Calculated mean nearest-neighbour distance and formation energy of crystals that contain magnesium

The table below lists the calculated mean nearest-neighbour distance and formation energy of 14 crystals that contain magnesium, obtained with PET-OMat-S in UPET.

| crystal | structure | mean nearest-neighbour distance (Å) | formation energy (eV/atom) |
|---|---|---|---|
| MgSiN2 | Ima2 | 1.809 | -0.9048 |
| MgC6 | P6/mmm | 1.813 | 0.0790 |
| Mg2C | antifluorite | 2.365 | 0.2228 |
| MgZn2S3 | Cm | 2.373 | -1.0094 |
| MgSiP2 | R-3m | 2.495 | -0.2292 |
| Mg2ZnHgSe4 | Cm | 2.557 | -0.8340 |
| MgMn6Ge3Sn3 | P-6m2 | 2.638 | -0.0521 |
| Mg4TeSeS2 | Imma | 2.701 | -1.1608 |
| Mg2MnSe3 | Immm | 2.737 | -0.9450 |
| Li2Mg2BiAs | Pmm2 | 2.749 | -0.4977 |
| MgPbSe2 | I4/mcm | 2.797 | -0.7668 |
| YMg2 | P6_3/mmc | 3.152 | -0.0837 |
| MgPb | C2/m | 3.185 | -0.0444 |
| NdSmMg2 | Heusler | 3.350 | -0.1129 |

Plotted against each other, formation energy and mean nearest-neighbour distance would show no clear trend in this table. At the top of the range stands Mg2C, with a formation energy of 0.2228 eV/atom. At the bottom stands Mg4TeSeS2, with -1.1608 eV/atom. Averaged over the 4 crystals that contain selenium, the formation energy comes to -0.9266 eV/atom, compared with -0.2632 eV/atom for the rest.